**Crystals that contain copper compared by mean nearest-neighbour distance and formation energy**

The 10 crystals that contain copper in this table are compared by mean nearest-neighbour distance and formation energy. The calculations used mBEEF and were run in VASP. No calculation is involved in the mean atomic mass, which follows from the composition given by the formula.

```
crystal        structure  mean nearest-neighbour distance (Å)  mean atomic mass (u)  formation energy (eV/atom)
CuSiO3               R3c                               1.8072                  27.9                      -1.774
LiCuIr2O6             R3                               1.8944                  55.1                      -0.932
CdCu2SiSe2S2        Fmm2                               2.2838                  61.2                      -0.489
Al2CuAgTe4           I-4                               2.6218                  92.0                      -0.463
Cu2ZnSnSe4           I-4                               2.4485                  78.4                      -0.397
Ta2Al3Cu            R-3m                               2.5852                  84.4                      -0.382
InCuSe2             R-3m                               2.6973                  84.1                      -0.231
Al5Cu               Pmmm                               2.7072                  33.1                      -0.054
InCu3         Cu3Au type                               2.6755                  76.4                       0.012
CuAg                Pmmn                               2.6515                  85.7                       0.127
```

The mean nearest-neighbour distance ranges from 1.8072 Å for CuSiO3 to 2.7072 Å for Al5Cu. Sorted by mean nearest-neighbour distance, the crystals fall roughly into the same order by formation energy. A larger mean nearest-neighbour distance usually comes with a higher formation energy. InCuSe2 and CuAg run against this tendency. Although the mean nearest-neighbour distance of InCuSe2 is larger, 2.6973 Å as against 2.6515 Å, its formation energy (-0.231 eV/atom) is lower than that of CuAg (0.127 eV/atom).